The formation energy, mean nearest-neighbour distance and band gap of crystals of space group Fm-3m

In the table, 7 crystals of space group Fm-3m appear with their formation energy, mean nearest-neighbour distance and band gap. Each value was calculated with LAK in VASP 6.6.1.

```
crystal,formation energy (eV/atom),mean nearest-neighbour distance (Å),band gap (eV)
Pt7Sn,-0.1703,2.860,0.0
CrMo3,0.2050,2.706,0.0
W3Mo,-0.0058,2.761,0.0
Na2TaNbO6,-2.8951,2.147,2.5
K2TaNbO6,-2.9585,2.174,2.3
Ba2YTaO6,-3.5530,2.235,4.1
Li2TaNbO6,-2.8022,2.141,2.6
```

The series Li2TaNbO6 2.6 eV, Na2TaNbO6 2.5 eV, K2TaNbO6 2.3 eV replaced a single element by the next one down its group, and each replacement lowered the band gap. On the whole, the formation energy was lower where the band gap was larger. This did not hold for Li2TaNbO6 and K2TaNbO6. Although the band gap was larger for Li2TaNbO6 (2.6 eV) than for K2TaNbO6 (2.3 eV), the formation energy of Li2TaNbO6 (-2.8022 eV/atom) was higher than that of K2TaNbO6 (-2.9585 eV/atom).

The calculations said nothing about whether every one of these crystals can be synthesised. Some are known only as predictions.